Here are the maximum shift of a host atom, defect formation energy and outward shift of the neighbours of 6 copper vacancies in crystals that contain oxygen. None of these values is taken from experiment: each comes from my own PET-OMAD-S calculation in UPET.

```
crystal     crystal structure                                      defect  max. shift of a host atom (Å)  defect formation energy (eV)  mean outward shift of neighbours (Å)
Ga4InCu3O8               Pmm2  Cu vacancy (site 2 of 3), cell of 31 atoms                            0.5                          0.28                                 0.138
BaCu3O4                  Cmmm  Cu vacancy (site 1 of 2), cell of 31 atoms                            0.1                          0.65                                 0.127
CuScO2                   R-3m                Cu vacancy, cell of 27 atoms                            0.1                          0.84                                 0.032
AlInCu2O4                P2/m  Cu vacancy (site 2 of 2), cell of 31 atoms                            0.1                          1.14                                 0.086
CaCuO2                 P4/mmm                Cu vacancy, cell of 31 atoms                            0.1                          1.27                                 0.101
CuO                  P4_2/mmc                Cu vacancy, cell of 31 atoms                            0.2                          1.40                                 0.190
```

Among these crystals, the defect formation energy of the Cu vacancy in CuO is highest, at 1.40 eV, while that of the Cu vacancy in Ga4InCu3O8 is lowest, at 0.28 eV. No clear tendency links the defect formation energy to the maximum shift of a host atom among these crystals. For these neutral defects, the energies assume that atoms are exchanged with the pure elements.